## Computed defect formation energy, outward shift of the neighbours and maximum shift of a host atom for point defects in crystals that contain aluminium

Calculated values of the defect formation energy, outward shift of the neighbours and maximum shift of a host atom for 12 point defects in crystals that contain aluminium are summarized below. The calculations used r2SCAN as implemented in VASP 6.6.1.

```
crystal,crystal structure,defect,defect formation energy (eV),mean outward shift of neighbours (Å),max. shift of a host atom (Å)
Sc4AlN5,C2/m,"Sc vacancy (site 1 of 2), cell of 29 atoms",9.885,0.133,0.22
Hf2AlPt2Sb,I-42d,"Hf-on-Pt antisite, cell of 24 atoms",7.215,0.095,0.49
ScAlIn2O6,R3,"In-on-Al antisite, cell of 40 atoms",4.098,0.179,0.22
AlAs,zinc blende,"As-on-Al antisite, cell of 54 atoms",3.929,0.135,0.13
Cr4AlCuSe8,F-43m,"Cu-on-Se antisite (next to 3 Cr and 1 Cu), cell of 28 atoms",3.546,0.069,0.29
Al2GaAs3,P3m1,"As-on-Al antisite (site 2 of 2), cell of 24 atoms",2.671,0.138,0.18
TiTaAl6,Cmmm,"Ta vacancy, cell of 31 atoms",2.412,-0.014,0.12
TaAl10W,P312,"Al vacancy (site 1 of 5), cell of 35 atoms",2.267,-0.017,0.06
Al3NiRh2,P-3m1,"Rh vacancy, cell of 35 atoms",1.731,-0.083,0.09
ZnAl2O4,spinel,"Al-on-Zn antisite, cell of 28 atoms",0.093,-0.132,0.14
Al3In3Sb4P2,P3m1,"Al-on-In antisite (site 1 of 3), cell of 36 atoms",-0.144,-0.145,0.16
Sc3Al2InN6,C2,"Sc-on-Al antisite (site 2 of 2), cell of 36 atoms",-1.611,0.082,0.09
```

As a rule, though not without exceptions, the crystals with the higher defect formation energies also show the larger outward shifts of the neighbours. Compared with the As-on-Al antisite in Al2GaAs3, the Hf-on-Pt antisite in Hf2AlPt2Sb has a higher defect formation energy (7.215 eV versus 2.671 eV) but an outward shift of the neighbours that is smaller (0.095 Å versus 0.138 Å), contrary to the general tendency. The energies of the defects, which are neutral, are calculated for exchange of atoms with the pure elements.